## How crystals of four elements compare: volume per atom and minimum direct gap

Quantum ESPRESSO 7.5 was used to compute the volume per atom and minimum direct gap of 10 crystals of four elements with rVV10. The table collects the results.

```
crystal      structure  volume per atom (Å³)  minimum direct gap (eV)
GaAsP2S6            R3                  23.2                     1.25
BaSrTi2O6        Fm-3m                  12.8                     1.77
YBi2ClO4        P4/mmm                  17.1                     1.46
YPbPI2           P-6m2                  42.3                     0.77
GaAsP2Se6           R3                  26.1                     0.82
GaAsP2Te6           R3                  31.1                     0.47
H3C8N2O2          P2_1                  10.4                     1.34
Al2GaInN4        P-42m                  12.3                     1.62
Ge3SnTe2Se2         Pm                  28.4                     0.61
WMoTe3S           P3m1                  24.4                     0.63
```

The volume per atom ranges from 10.4 Å³ for H3C8N2O2 up to 42.3 Å³ for YPbPI2. Sort the crystals by minimum direct gap, and the volume per atom mostly falls as you go. BaSrTi2O6 and H3C8N2O2 go against the trend. The minimum direct gap is 1.77 eV for BaSrTi2O6 and 1.34 eV for H3C8N2O2. But the volume per atom is 12.8 Å³ for BaSrTi2O6 and 10.4 Å³ for H3C8N2O2, so it is larger for BaSrTi2O6. 3 crystals in the table contain oxygen. Their mean volume per atom is 13.4 Å³. For the rest, it is 26.8 Å³.